Calculated distance to the site's neighbours and change in volume per atom of point defects in crystals that contain silicon

For 14 point defects in crystals that contain silicon, the distance to the site's neighbours and change in volume per atom were calculated with PET-OMAD-S in UPET. The results are given in the following table.

```
crystal    crystal structure                                                                defect  mean distance to neighbours (Å)  change in volume (%)
SiGeO4                P2_1/c                                            Al-doped, cell of 36 atoms                           1.8813                 1.242
Si5GeC4                   Cm                                                               12.5% N                           1.9304                −0.369
SiGe4C5                   Cm                                            Al-doped, cell of 30 atoms                           1.9898                 0.163
HfSiC2                P6_3mc  Ga-doped, +0.8% biaxial strain in the (0001) plane, cell of 32 atoms                           2.0972                 0.243
NbMoSiC                 P3m1                                                                 25% B                           2.2449                 1.109
Si3Ge5Sn2               Imm2                                                                  4% P                           2.3726                −0.473
Si7Ge3                   R3m                                            Al-doped, cell of 30 atoms                           2.4355                 0.999
ZrPtSi                  Pnma                                                                25% Ir                           2.4526                −0.480
Si3Ge                    R3m                    12.5% As, +4.5% biaxial strain in the (0001) plane                           2.4989                −0.205
Si5GeSn2                  Cm                                                                 5% Al                           2.5031                 0.660
W4Si5Ge3                  Cm                                            Mo-doped, cell of 36 atoms                           2.6570                −0.072
CaSi2              CdI2 type                                            Bi-doped, cell of 27 atoms                           2.6805                 4.074
LaTi3Si4                  Pm                                                              12.5% Sb                           2.8294                 2.703
Ti2Pd3Si2                R3m                                            Hf-doped, cell of 28 atoms                           2.8927                 0.887
```

The largest change in volume per atom in the table belongs to Bi-doped CaSi2 (4.074 %). The smallest belongs to ZrPtSi with 25% Ir (−0.480 %). The values of distance to the site's neighbours do not follow those of change in volume per atom in any recognizable pattern here. The 8 crystals that contain germanium have a mean change in volume per atom of 0.243 %, compared with 1.423 % for the remaining crystals.